Results for point defects in crystals that contain lithium: maximum gap near the Fermi level, defect formation energy and maximum atomic spin moment

Below are calculated values for 11 point defects in crystals that contain lithium. The table gives the maximum gap near the Fermi level, defect formation energy and maximum atomic spin moment, computed with PBEsol in SIESTA.

<table>
<tr><th>crystal</th><th>crystal structure</th><th>defect</th><th>max. gap near the Fermi level (eV)</th><th>defect formation energy (eV)</th><th>max. spin moment of an atom (μB)</th></tr>
<tr><td>LiTaO3</td><td>R3c</td><td>Li vacancy, cell of 39 atoms</td><td>3.4</td><td>5.2</td><td>0.12</td></tr>
<tr><td>LiO</td><td>P-62m</td><td>Li interstitial, cell of 37 atoms</td><td>0.6</td><td>0.2</td><td>0.19</td></tr>
<tr><td>Li2BiSbO6</td><td>R3</td><td>Sb interstitial, cell of 41 atoms</td><td>1.3</td><td>-2.1</td><td>0.20</td></tr>
<tr><td>Li4Cd2SiGeO8</td><td>Pm</td><td>Li vacancy (site 1 of 2), cell of 31 atoms</td><td>2.6</td><td>5.5</td><td>0.20</td></tr>
<tr><td>LiC</td><td>Immm</td><td>H interstitial, −1.2% biaxial strain in the (001) plane, cell of 33 atoms</td><td>2.2</td><td>1.0</td><td>0.37</td></tr>
<tr><td>LiAlO2</td><td>P4_12_12</td><td>Li-on-Al antisite, cell of 32 atoms</td><td>4.5</td><td>7.9</td><td>0.39</td></tr>
<tr><td>Li5TiP3</td><td>C2/c</td><td>Ti vacancy, cell of 35 atoms</td><td>0.9</td><td>5.9</td><td>0.61</td></tr>
<tr><td>Li2NbBiO6</td><td>R3</td><td>Li-on-Nb antisite, cell of 40 atoms</td><td>0.8</td><td>11.0</td><td>0.66</td></tr>
<tr><td>NaLiNb2O6</td><td>R3</td><td>Li-on-Nb antisite (site 1 of 2), cell of 40 atoms</td><td>2.0</td><td>12.0</td><td>0.75</td></tr>
<tr><td>Li2TaNbO6</td><td>R3</td><td>Li-on-Ta antisite, cell of 40 atoms</td><td>2.6</td><td>13.0</td><td>0.95</td></tr>
<tr><td>BaLi2Ta2O7</td><td>I4/mmm</td><td>Ta vacancy, cell of 23 atoms</td><td>1.5</td><td>17.8</td><td>1.10</td></tr>
</table>

In general, a larger maximum atomic spin moment goes with a higher defect formation energy. An exception to the trend: the Sb interstitial in Li2BiSbO6 has a larger maximum atomic spin moment than the Li vacancy in LiTaO3 (0.20 μB against 0.12 μB), but a lower defect formation energy (-2.1 eV against 5.2 eV). The 3 crystals that contain niobium have a mean maximum atomic spin moment of 0.79 μB. The others have a mean of 0.40 μB. The maximum atomic spin moment is largest for the Ta vacancy in BaLi2Ta2O7 (1.10 μB) and smallest for the Li vacancy in LiTaO3 (0.12 μB).

Each defect is neutral. Its energy is given for atoms exchanged with the pure elements.